## Calculated mean nearest-neighbour distance, surface energy and density of states near the Fermi level for films that contain rhodium

The table below lists mean nearest-neighbour distance, surface energy and density of states near the Fermi level for 12 films that contain rhodium. All values were calculated with PBEsol in the unnamed plane-wave code.

| crystal | crystal structure | film | mean nearest-neighbour distance (Å) | surface energy (J/m²) | DOS within 0.2 eV of the Fermi level (states/eV per atom) |
|---|---|---|---|---|---|
| NiRhAs(001) | P4/nmm | 12.2 Å | 2.3955 | 1.71 | 0.34 |
| Al2CuRh(010) | C2/m | 5.7 Å | 2.4847 | 1.81 | 0.55 |
| ThRhSi3(100) | I4mm | 6.4 Å | 2.4888 | 1.51 | 0.56 |
| Rh2WO6(001) | P4_2/mnm | 9.0 Å | 1.9090 | 1.56 | 0.58 |
| RhTe2(11-20) | CdI2 type | 9.8 Å | 2.5614 | 0.94 | 0.61 |
| LaRhSi(001) | P2_13 | 6.3 Å | 2.4529 | 1.46 | 0.62 |
| RhPb(10-10) | P6/mmm | 11.4 Å | 2.7286 | 1.25 | 0.63 |
| ThRh2Si2(100) | I4/mmm | 6.1 Å | 2.4967 | 2.13 | 0.83 |
| NbRh(101) | P4/mmm | 6.8 Å | 2.7004 | 2.55 | 1.18 |
| VRh8(100) | I4/mmm | 8.0 Å | 2.5612 | 2.86 | 1.21 |
| Rh2Ru5(100) | C2/m | 8.8 Å | 2.5612 | 3.09 | 1.27 |
| Zr2Rh(101) | I4/mcm | 6.3 Å | 2.6600 | 1.96 | 1.41 |

Crystals with a higher density of states near the Fermi level mostly have a larger mean nearest-neighbour distance as well. It is a tendency, not a strict rule. Against this, Rh2Ru5(100) has a higher density of states near the Fermi level than RhPb(10-10) (1.27 states/eV per atom against 0.63 states/eV per atom). Its mean nearest-neighbour distance, 2.5612 Å, is smaller than that of RhPb(10-10), 2.7286 Å. For density of states near the Fermi level, Zr2Rh(101) is at the top with 1.41 states/eV per atom. NiRhAs(001) is at the bottom with 0.34 states/eV per atom.